**Vanadium-doped crystals, calculated substitution energy, change in volume per atom and distance to the site's neighbours**

Calculations with MACE-MPA-0 in MACE 0.3.16 gave the substitution energy, change in volume per atom and distance to the site's neighbours shown here. The set covers 11 vanadium-doped crystals.

```
crystal,crystal structure,defect,substitution energy (eV),change in volume (%),mean distance to neighbours (Å)
ZrWC2,R-3m,"V-doped, cell of 28 atoms",1.04,-1.7,2.2002
ZrAl,WC type,"V-doped, cell of 36 atoms",0.90,-1.3,2.9559
Co,fcc,"V-doped, cell of 27 atoms",-0.16,0.3,2.5006
Ti2MnCo,Heusler,"V-doped, cell of 32 atoms",0.42,-0.7,2.5297
TaFe2,cubic Laves,"V-doped, cell of 24 atoms",0.52,-1.0,2.8291
Si2GeN4,I-42d,"V-doped, cell of 28 atoms",-0.65,0.8,1.8851
TiB2,P6/mmm,"V-doped, cell of 24 atoms",0.91,-1.2,2.3549
HfTiN2,Cmmm,"V-doped, cell of 24 atoms",1.43,-0.5,2.2039
TiAl2W3C2,P3m1,"V-doped, cell of 32 atoms",-1.17,-0.4,2.0164
TaNbC,P3m1,"V-doped, cell of 27 atoms",0.22,-0.9,2.1190
TiMo,CsCl type,"V-doped, cell of 32 atoms",0.26,-0.3,2.7516
```

Of all entries, V-doped HfTiN2 shows the highest substitution energy, 1.43 eV. At the other end is V-doped TiAl2W3C2, with -1.17 eV. In most cases, where the change in volume per atom is larger, the substitution energy is lower. V-doped HfTiN2 goes against this. Its change in volume per atom is larger than that of V-doped ZrAl (-0.5 % against -1.3 %). Yet its substitution energy is higher (1.43 eV against 0.90 eV).

The defects are neutral. Their energies are for atoms exchanged with the pure elements.